This table reports the band gaps of 6 crystals that contain phosphorus, calculated with RPBE+D3 using PySCF 2.15.1. All crystal structures were relaxed beforehand with PBEsol. As for the mean atomic mass, it is fixed by the formula and does not depend on the calculations.

```
crystal          mean atomic mass (u)  band gap (eV)
In2AsP (P-4m2)                   83.9          0.217
Sr3PCl3 (Pm-3m)                  57.2          2.024
Ga2AsP (P-4m2)                   61.3          1.170
Al4AsP3 (Cm)                     34.5          1.617
Al2AsP (P-4m2)                   40.0          1.460
In4AsP3 (Cm)                     78.4          0.428
```

Of all entries, In2AsP has the smallest band gap at 0.217 eV, whereas Sr3PCl3 reaches 2.024 eV, the largest band gap listed. There is a general tendency for the mean atomic mass to be lower where the band gap is larger. One deviation concerns Sr3PCl3 and Al4AsP3, where the band gap is larger for Sr3PCl3 (2.024 eV, compared with 1.617 eV for Al4AsP3) but the mean atomic mass of Sr3PCl3 (57.2 u) is higher than that of Al4AsP3 (34.5 u).